# Calculated volume per atom, minimum direct gap, formation energy and effective hole mass of crystals that contain indium

In the following table I have gathered the volume per atom, minimum direct gap, formation energy and effective hole mass of 6 crystals that contain indium, which were obtained from PBEsol calculations carried out in Quantum ESPRESSO. However, such calculations say nothing about whether all of these crystals can be made, and some exist only as theoretical structures.

```json
[
  {"crystal": "Ga3InP4", "structure": "P-4m2", "volume per atom (Å³)": 21.32, "minimum direct gap (eV)": 1.278, "formation energy (eV/atom)": -0.3386, "hole mass (mₑ)": 0.19},
  {"crystal": "Ga2InB2P5", "structure": "I-4m2", "volume per atom (Å³)": 17.18, "minimum direct gap (eV)": 0.363, "formation energy (eV/atom)": -0.1160, "hole mass (mₑ)": 0.23},
  {"crystal": "YSc2InN4", "structure": "R-3m", "volume per atom (Å³)": 12.26, "minimum direct gap (eV)": 1.521, "formation energy (eV/atom)": -1.4417, "hole mass (mₑ)": 0.40},
  {"crystal": "Sc2AlInN4", "structure": "R3m", "volume per atom (Å³)": 10.79, "minimum direct gap (eV)": 1.530, "formation energy (eV/atom)": -1.2745, "hole mass (mₑ)": 0.61},
  {"crystal": "Sc3AlIn3N7", "structure": "Cm", "volume per atom (Å³)": 11.36, "minimum direct gap (eV)": 1.335, "formation energy (eV/atom)": -0.9580, "hole mass (mₑ)": 0.73},
  {"crystal": "Sc2AlInO6", "structure": "P-6m2", "volume per atom (Å³)": 11.61, "minimum direct gap (eV)": 2.757, "formation energy (eV/atom)": -2.8783, "hole mass (mₑ)": 1.28}
]
```

The two ends of the range of formation energy are Ga2InB2P5, with the highest formation energy of -0.1160 eV/atom, and Sc2AlInO6, with the lowest formation energy of -2.8783 eV/atom. There is a tendency in the table for a larger minimum direct gap to go together with a lower formation energy, even if not every crystal fits it. Sc2AlInN4 does not follow this trend, however: its minimum direct gap is larger than that of YSc2InN4 (1.530 eV against 1.521 eV), yet its formation energy, -1.2745 eV/atom, is higher than the -1.4417 eV/atom of YSc2InN4. The 3 crystals that contain aluminium have a mean formation energy of -1.7036 eV/atom, compared with -0.6321 eV/atom for the rest.